Comparison of gap between filled and empty levels and distance to the site's neighbours across silicon-doped crystals that contain carbon

All 9 silicon-doped crystals that contain carbon in the table were calculated in VASP 6.6.1 with r2SCAN, and the gap between filled and empty levels and distance to the site's neighbours given are the resulting values.

| crystal | crystal structure | defect | gap between filled and empty levels (eV) | mean distance to neighbours (Å) |
|---|---|---|---|---|
| Na2MgC2O6 | R-3 | Si-doped, cell of 44 atoms | 5.2 | 1.562 |
| Y2CN2O2 | P6_3/mmc | Si-doped, cell of 42 atoms | 2.4 | 1.572 |
| Ag2CO3 | P2_1/m | Si-doped, cell of 36 atoms | 0.6 | 1.608 |
| CuCSN | P6_3mc | Si-doped, cell of 32 atoms | 0.0 | 1.640 |
| C | – | Si-doped, sheet, cell of 32 atoms | 0.1 | 1.747 |
| GeC7 | P-43m | Si-doped, cell of 64 atoms | 2.7 | 1.757 |
| Al4C3 | R-3m | Si-doped, cell of 28 atoms | 0.0 | 1.914 |
| ScAl3C3 | P6_3/mmc | Si-doped, cell of 42 atoms | 0.0 | 1.932 |
| Y2CS | R-3m | Si-doped, cell of 28 atoms | 0.0 | 2.737 |

The gap between filled and empty levels and the distance to the site's neighbours run roughly against each other in this table, in that a larger gap between filled and empty levels usually comes with a smaller distance to the site's neighbours. One exception is Si-doped GeC7 against Si-doped Ag2CO3: Si-doped GeC7 has the larger gap between filled and empty levels (2.7 eV against 0.6 eV), yet its distance to the site's neighbours is larger, at 1.757 Å compared with 1.608 Å.